Results for crystals that contain silver: volume per atom, minimum direct gap and formation energy

The table lists the volume per atom, minimum direct gap and formation energy of 8 crystals that contain silver. All values come from calculations with LDA in VASP.

| crystal | volume per atom (Å³) | minimum direct gap (eV) | formation energy (eV/atom) |
|---|---|---|---|
| Ag2ICl (R-3m) | 22.4 | 0.3 | -0.426 |
| Ag2GeS3 (Cc) | 20.8 | 0.3 | -0.286 |
| NaAg2SbS4 (I-42m) | 23.7 | 0.5 | -0.382 |
| NbAgN2 (R-3m) | 12.8 | 0.7 | -0.623 |
| NaAg3S2 (Fd-3m) | 18.1 | 1.0 | -0.380 |
| AgBiO2 (C2/m) | 17.3 | 1.8 | -0.970 |
| YAgS2O8 (Amm2) | 12.0 | 2.8 | -2.083 |
| LiAgCl2 (I4_1/amd) | 17.7 | 3.2 | -1.247 |

Crystals with a larger volume per atom tend to have a higher formation energy as well, though not in every case. Ag2ICl runs against this trend. Its volume per atom is larger than that of NaAg3S2 (22.4 Å³ against 18.1 Å³), yet its formation energy is lower (-0.426 eV/atom against -0.380 eV/atom). The volume per atom ranges from 12.0 Å³ for YAgS2O8 to 23.7 Å³ for NaAg2SbS4.